## Computed band gap, density of states near the Fermi level, density and lattice parameter a of crystals with the cubic perovskite structure

For 6 crystals with the cubic perovskite structure, the table reports band gap, density of states near the Fermi level, density and lattice parameter a. All entries come from TM calculations run in VASP.

| crystal | band gap (eV) | DOS within 0.2 eV of the Fermi level (states/eV per atom) | density (g/cm³) | a (Å) |
|---|---|---|---|---|
| BaTiSe3 | 0.00 | 0.3 | 5.53 | 5.024 |
| BaTiS3 | 0.00 | 0.2 | 4.24 | 4.794 |
| LaCuO3 | 0.00 | 0.2 | 7.30 | 3.848 |
| SmCuO3 | 0.00 | 1.5 | 7.97 | 3.793 |
| YCuO3 | 0.00 | 0.2 | 6.26 | 3.760 |
| LuCuO3 | 0.00 | 0.2 | 9.09 | 3.740 |

As a rule, though not always, the entries with a larger lattice parameter a show a lower density. Consider BaTiSe3 and BaTiS3. Although the lattice parameter a of BaTiSe3 is larger (5.024 Å against 4.794 Å), its density is higher: 5.53 g/cm³ against 4.24 g/cm³. BaTiSe3 has the largest lattice parameter a in the table, at 5.024 Å, and LuCuO3 the smallest, at 3.740 Å.